The table below lists the work function and maximum atomic spin moment of 14 films that contain manganese, all calculated with PBE in SIESTA. All calculations start from structures relaxed earlier with PBEsol.

```
crystal           crystal structure                     film  work function (eV)  max. spin moment of an atom (μB)
MnFe2(001)                     Fmmm                   17.8 Å               4.584                               2.3
MnMo(010)                      Cmmm                    8.5 Å               4.234                               2.4
MnAl2ReSn2(001)               P-4m2                   12.2 Å               4.328                               2.9
Ba3Mn6As2P4(101)                  –  11 Å, As at the surface               3.800                               3.1
LiMnAs(100)                  P4/nmm                    5.7 Å               3.169                               3.1
MnGa(110)                    P4/mmm                    5.7 Å               4.380                               3.2
MnAl2Co(110)                 P4/mmm                    5.9 Å               4.510                               3.3
MnCo2Si(110)                Heusler                    3.9 Å               4.446                               3.5
MnFeCo2(010)                   Imm2                    4.0 Å               4.323                               3.6
Mn2ZnNi(110)                 P4/mmm                    4.1 Å               4.072                               3.8
MnCu2Sn(100)                   Ama2                    8.5 Å               4.240                               3.8
Mn2AuIr(110)                 P4/mmm                    7.9 Å               4.301                               4.2
MnAlAu2(110)                Heusler                    8.9 Å               4.515                               4.3
Mn3Cd2Te5(11-20)                R3m                    6.8 Å               4.660                               4.6
```

At one end of the range lies Mn3Cd2Te5(11-20), with a maximum atomic spin moment of 4.6 μB. At the other lies MnFe2(001), with 2.3 μB. Comparing maximum atomic spin moment with work function across the table reveals no clear pattern.